## Change in volume per atom, distance to the site's neighbours and maximum gap near the Fermi level for a set of point defects in crystals that contain silicon

We calculate the change in volume per atom, distance to the site's neighbours and maximum gap near the Fermi level of 14 point defects in crystals that contain silicon with PBEsol, using CP2K 2026.2, and collect the values in the table below.

```
crystal	crystal structure	defect	change in volume (%)	mean distance to neighbours (Å)	max. gap near the Fermi level (eV)
CaLi2SiO4	I-42m	Ge-doped, cell of 32 atoms	1.7	1.78	4.8
Si3N4	P6_3/m	12.5% O	2.8	1.83	3.6
SnSiO4	P2_1	12.5% F	10.6	1.80	1.6
ZrSiGeSnO8	Pm	6.25% N	0.9	2.02	0.8
Ti2Si3C5	R3m	20% N	-1.6	1.95	0.6
VCoSi	half-Heusler	25% Pd	5.2	2.45	0.5
Si5Ge	Imm2	4% As	0.1	2.44	0.5
SiGe	zinc blende	3.7% Ga	0.2	2.43	0.4
SiGe3O8	P2/m	12.5% Cl	28.0	2.58	0.4
Si7Sn	P-4m2	3.57% Ga	0.4	2.40	0.3
TiSiC2	P6_3mc	25% Sb	6.8	2.17	0.3
Si2Sn	F222	10% Bi, +1.6% biaxial strain in the (110) plane	0.4	2.71	0.2
Si4Ge5Sn	Cm	Sb-doped, cell of 30 atoms	2.9	2.69	0.2
Si	diamond	Mo-doped, cell of 54 atoms	0.4	2.43	0.2
```

SiGe3O8 with 12.5% Cl has the largest change in volume per atom in the table, 28.0 %, and Ti2Si3C5 with 20% N has the smallest, -1.6 %. The table shows no clear relation between the maximum gap near the Fermi level and the change in volume per atom. For the crystals that contain oxygen, 4 in number, the mean change in volume per atom is 10.3 %, while the remaining crystals average 1.8 %.